**On the band gaps of crystals of three elements**

For 6 crystals of three elements I calculated the band gaps with PBEsol+D3(BJ), using GPAW, and the following table sets out the results. For the structures I relied on a prior relaxation with PBE, a separate method from the one behind these numbers. The column with the mean atomic mass needs no calculation, since the formula already fixes it. I should mention that PBEsol+D3(BJ) usually gives band gaps smaller than the measured values.

```
crystal   structure  band gap (eV)  mean atomic mass (u)
In3SbAs2         Cm            0.0                102.68
CuAgS2       P2_1/c            0.0                 58.88
Ga2InSb3     P6_3mc            0.0                103.26
GaIn3P4          Pm            0.5                 67.26
Ag2IBr       P4/nmm            0.6                105.64
SrMgH4       Cmc2_1            2.4                 19.33
```

The 3 crystals that contain indium have a mean band gap of 0.2 eV, the others one of 1.0 eV. I can make out no clear relation between mean atomic mass and band gap in this table.